Here we have 8 crystals of space group P-43m, and the table gives their elastic constant C12, Poisson's ratio and Debye temperature as we calculate them with PBEsol in the unnamed code.

| crystal | C12 (GPa) | Poisson's ratio | elastic Debye temperature (K) |
|---|---|---|---|
| In3BN4 | 136.76 | 0.3000 | 489.2 |
| Si3Sn5 | 39.40 | 0.2588 | 274.0 |
| ZnBe3Se4 | 54.65 | 0.2527 | 389.9 |
| Ga4Sb3As | 39.40 | 0.2518 | 267.8 |
| Be4Te3O | 57.33 | 0.2501 | 381.9 |
| TaCu3S4 | 15.26 | 0.2432 | 282.6 |
| TaCu3Se4 | 16.94 | 0.2401 | 231.0 |
| TaCu3Te4 | 20.47 | 0.2314 | 204.0 |

The table shows a clear tendency. Crystals whose Poisson's ratio is higher mostly have a Debye temperature that is higher too. Not every pair follows it. Si3Sn5 has a Poisson's ratio of 0.2588 and Be4Te3O one of 0.2501, but the Debye temperature of Si3Sn5 is 274.0 K, which is lower than the 381.9 K of Be4Te3O. Compare Ga4Sb3As and Be4Te3O. Their Poisson's ratio is nearly equal (0.2518 and 0.2501), while their Debye temperature is clearly apart (267.8 K and 381.9 K). Averaging the Debye temperature over the 3 crystals that contain tantalum gives 239.2 K. Over the remaining crystals it gives 360.6 K.